**Survey of lattice parameter a and formation energy across crystals of space group R-3 that contain selenium**

Calculations with PET-OMAD-S in UPET give the lattice parameter a and formation energy of 8 crystals of space group R-3 that contain selenium. The table collects the results. Unlike the other columns, the mean atomic mass requires no calculation. The formula determines it.

\begin{tabular}{lrrr}
\hline
crystal & a (Å) & formation energy (eV/atom) & mean atomic mass (u) \\
\hline
ScNbSe3 & 6.2000 & -1.219 & 75.0 \\
Li2NbBiSe6 & 6.2839 & -0.512 & 79.0 \\
Li2TaNbSe6 & 6.4267 & -0.755 & 76.2 \\
Li2NbSbSe6 & 6.4896 & -0.514 & 70.2 \\
Rh3Se8 & 8.4540 & -0.437 & 85.5 \\
Mo6SbSe8 & 9.4286 & -0.466 & 88.6 \\
LiMo6Se8 & 9.4888 & -0.628 & 81.0 \\
Sb3Se8 & 9.8025 & -0.058 & 90.6 \\
\hline
\end{tabular}

The lattice parameter a and the mean atomic mass tend to rise together. Where the lattice parameter a is larger, the mean atomic mass is mostly higher too. Li2NbSbSe6 is an exception. Its lattice parameter a is larger than that of Li2NbBiSe6 (6.4896 Å against 6.2839 Å). Yet its mean atomic mass, 70.2 u, is lower than that of Li2NbBiSe6, 79.0 u. Among these crystals, the lattice parameter a of Sb3Se8 is largest, namely 9.8025 Å. That of ScNbSe3 is smallest, namely 6.2000 Å. The 4 crystals that contain niobium have a mean lattice parameter a of 6.3501 Å. For the others, the mean is 9.2935 Å.